I have now computed minimum direct gap, ionisation energy and mean nearest-neighbour distance for 10 films that contain germanium with r2SCAN+D3(BJ)-ATM, running the unnamed code, and the results are collected in the following table.

| crystal | crystal structure | film | minimum direct gap (eV) | ionisation energy (eV) | mean nearest-neighbour distance (Å) |
|---|---|---|---|---|---|
| SiGeO4(010) | P2_1/c | 6.6 Å | 3.853 | 8.9 | 1.7520 |
| GeO2(110) | rutile | 6.3 Å | 2.644 | 8.5 | 1.8114 |
| Al2SiGeO7(010) | Cm | 11.8 Å | 3.804 | 7.4 | 1.7048 |
| ThGeO4(001) | I4_1/a | 5.7 Å | 4.429 | 6.9 | 1.8571 |
| Ca2Ge3O8(110) | C2/m | 10.3 Å | 3.798 | 6.8 | 1.8760 |
| SiGeN2O(001) | P2_1 | 14.4 Å | 3.504 | 6.7 | 1.6907 |
| CdGeAs2(110) | I-42d | 12.6 Å | 1.025 | 5.2 | 2.4643 |
| Cu2GeS3(010) | Cc | 17.0 Å | 0.698 | 5.1 | 2.2295 |
| MgGeN2(100) | Pna2_1 | 8.3 Å | 1.777 | 5.0 | 1.8434 |
| Si2GeSnC2(11-20) | P3m1 | 7.1 Å | 0.324 | 4.6 | 1.9636 |

On the whole, a higher ionisation energy is mostly found in the crystals whose minimum direct gap is larger. The trend does not hold for ThGeO4(001) and GeO2(110). Although the minimum direct gap of ThGeO4(001) is larger (4.429 eV compared with 2.644 eV), its ionisation energy of 6.9 eV is lower than the 8.5 eV of GeO2(110). The minimum direct gap of SiGeO4(010), 3.853 eV, is close to that of Ca2Ge3O8(110), 3.798 eV. The ionisation energy is not, since I get 8.9 eV and 6.8 eV. Of the crystals in the table, ThGeO4(001) has the largest minimum direct gap (4.429 eV) and Si2GeSnC2(11-20) the smallest minimum direct gap (0.324 eV).